**Calculated substitution energy and maximum gap near the Fermi level of yttrium-doped crystals**

Using VASP and PBEsol, we obtained the substitution energy and maximum gap near the Fermi level of 12 yttrium-doped crystals, listed in the table that follows.

| crystal | crystal structure | defect | substitution energy (eV) | max. gap near the Fermi level (eV) |
|---|---|---|---|---|
| ScAlIn2O6 | R3 | Y-doped, cell of 40 atoms | −0.929 | 2.6 |
| LuPO4 | I4_1/amd | Y-doped, cell of 36 atoms | −0.322 | 5.9 |
| Mg3Zn5O8 | Pm | Y-doped, cell of 32 atoms | −0.713 | 1.5 |
| LaMg2TaO6 | R-3 | Y-doped, cell of 40 atoms | −0.461 | 4.2 |
| Ti2AlNi2Sb | R3m | Y-doped, cell of 24 atoms | 0.589 | 0.4 |
| ZrO2 | P4_2/nmc | Y-doped, cell of 24 atoms | 2.179 | 4.1 |
| HfSiO4 | I4_1/amd | Y-doped, cell of 36 atoms | 2.979 | 5.3 |
| ZnSnP2 | I-42d | Y-doped, cell of 32 atoms | −0.493 | 0.9 |
| Sc3Al2N5 | C2/m | Y-doped, cell of 30 atoms | 1.200 | 0.5 |
| BaSrCa2Sn2 | Pmn2_1 | Y-doped, cell of 24 atoms | 0.393 | 0.3 |
| Zr3HfS8 | Pm | Y-doped, cell of 24 atoms | 0.278 | 0.9 |
| Sc3GaInN5 | Cm | Y-doped, cell of 30 atoms | 0.720 | 1.0 |

We find no clear relation between the substitution energy and the maximum gap near the Fermi level in this table. Of all the entries, Y-doped LuPO4 reaches the largest maximum gap near the Fermi level (5.9 eV), while Y-doped BaSrCa2Sn2 has the smallest maximum gap near the Fermi level (0.3 eV).

Each defect is neutral, and its energy is defined for atoms exchanged with the pure elements.